The table below lists the exciton binding energy and refractive index at 589 nm with excitons of 8 elemental crystals, which I calculated with HSE06+BSE in VASP. Before these calculations I had relaxed all crystal structures with HSE06+D3.

| crystal | binding energy of the lowest direct exciton (eV) | refractive index at 589 nm, with excitons |
|---|---|---|
| N (Pa-3) | 6.4 | 1.39 |
| N (Immm) | 6.4 | 1.40 |
| He (fcc) | 5.6 | 1.15 |
| Ne (fcc) | 4.0 | 1.16 |
| Ar (fcc) | 2.5 | 1.39 |
| Kr (bcc) | 2.0 | 1.47 |
| Kr (hcp) | 2.0 | 1.45 |
| S (P3_221) | 0.8 | 2.60 |

On the whole, the exciton binding energy is smaller where the refractive index at 589 nm with excitons is higher. An exception is N (Immm): its refractive index at 589 nm with excitons is higher than that of Ne (1.40 against 1.16), yet its exciton binding energy is larger (6.4 eV against 4.0 eV). The refractive index at 589 nm with excitons ranges from 1.15 for He to 2.60 for S.